I ran PBE calculations in VASP for 12 crystals of four elements, and the table collects their mean nearest-neighbour distance and density. The mean atomic mass is not a calculated result. It follows from the formula.

```
crystal	structure	mean nearest-neighbour distance (Å)	mean atomic mass (u)	density (g/cm³)
ScTaGePb3	C2	2.93	153.4	11.0
Hf3Rh3Si2Ge	P-6	2.58	108.1	11.2
Mg4CuAu3Sn4	P-43m	2.73	102.2	7.6
HfNb2WSi4	Pm	2.55	82.6	8.8
Mg2PbSe2S	P-3m1	2.78	74.3	5.4
Fe2RuBiO6	R3	2.00	51.8	7.3
Co2NiPtSi8	R3m	2.31	49.7	6.0
CoNiRu2Si8	R3m	2.37	45.4	5.3
CaZn2CdO4	Amm2	2.06	43.4	4.7
ZrNb2V3N6	P3m1	2.14	42.8	7.2
Ca2ZnBN3	I4/mmm	1.84	28.3	3.4
Li2AlCuN2	Pmn2_1	1.95	22.1	3.8
```

Density ranges from 3.4 g/cm³ for Ca2ZnBN3 up to 11.2 g/cm³ for Hf3Rh3Si2Ge. I see a general tendency for a higher mean atomic mass to go with a higher density. One exception is Mg2PbSe2S: its mean atomic mass is higher than that of ZrNb2V3N6 (74.3 u against 42.8 u), yet its density is lower (5.4 g/cm³ against 7.2 g/cm³). Mg2PbSe2S has the heavier atoms and still the lower density. Density is the mean atomic mass over the volume per atom, and each atom of Mg2PbSe2S takes up more room, 22.744 Å³ compared with 9.924 Å³ for ZrNb2V3N6. Averaged over the 3 crystals that contain nitrogen, the density is 4.8 g/cm³, against 7.5 g/cm³ for the rest.